The table holds calculated volume per atom, density and density of states near the Fermi level. It covers 8 crystals of three elements. The method is RPBE, and the program is SIESTA. The mean atomic mass follows directly from the formula of each crystal. Compared with measurement, RPBE usually gives slightly larger volumes. This makes the densities slightly smaller.

| crystal | volume per atom (Å³) | density (g/cm³) | DOS within 0.2 eV of the Fermi level (states/eV per atom) | mean atomic mass (u) |
|---|---|---|---|---|
| ZrTi3N4 (Pm-3m) | 10.5 | 5.724 | 0.4 | 36 |
| ZrHfSi4 (F222) | 16.7 | 6.343 | 0.3 | 64 |
| SrHfSb6 (Cm) | 30.7 | 6.730 | 0.5 | 125 |
| LiLa2Rh2 (P4/mbm) | 23.9 | 6.808 | 0.7 | 98 |
| TiNbMo (I4mm) | 17.2 | 7.605 | 1.5 | 79 |
| WMoSi4 (C2/m) | 13.8 | 7.870 | 0.1 | 65 |
| ZrWSi (Ima2) | 17.0 | 9.861 | 0.6 | 101 |
| Pt4Si3Ge (Pm) | 16.1 | 12.053 | 0.3 | 117 |

- The density of states near the Fermi level ranges from 0.1 states/eV per atom for WMoSi4 to 1.5 states/eV per atom for TiNbMo.
- Where the volume per atom is larger, the density of states near the Fermi level is usually higher too.
- SrHfSb6 and TiNbMo run against this tendency. The volume per atom of SrHfSb6 is larger, at 30.7 Å³ against 17.2 Å³. Yet its density of states near the Fermi level is lower, at 0.5 states/eV per atom against 1.5 states/eV per atom.
- TiNbMo and ZrWSi share almost the same volume per atom: 17.2 Å³ against 17.0 Å³. Their density of states near the Fermi level differs clearly: 1.5 states/eV per atom against 0.6 states/eV per atom.